### Table of electron affinity, band gap and ionisation energy for films with (110) faces

For 6 films with (110) faces, the electron affinity, band gap and ionisation energy were calculated with PW91 using GPAW, and the results are given below. A prior relaxation with r2SCAN provided the crystal structures for these calculations.

```
crystal        crystal structure    film  electron affinity (eV)  band gap (eV)  ionisation energy (eV)
SiGeO4(110)               C222_1   5.0 Å                     3.7          4.507                     8.3
TiO2(110)                 rutile   6.5 Å                     5.1          2.433                     7.5
SrCaOsH6(110)              F-43m   7.8 Å                     2.4          1.655                     4.0
CdGeAs2(110)               I-42d   4.3 Å                     4.3          0.943                     5.2
AlSb(110)            zinc blende   8.8 Å                     3.9          0.899                     4.8
ZrGeTe4(110)              Cmc2_1  11.6 Å                     4.1          0.460                     4.6
```

The highest ionisation energy in the table belongs to SiGeO4(110) (8.3 eV), the lowest to SrCaOsH6(110) (4.0 eV). Most crystals with a higher ionisation energy also show a larger band gap, although the pattern is not strict. Against this tendency, AlSb(110) combines a higher ionisation energy than SrCaOsH6(110) (4.8 eV against 4.0 eV) with a band gap that is smaller (0.899 eV against 1.655 eV).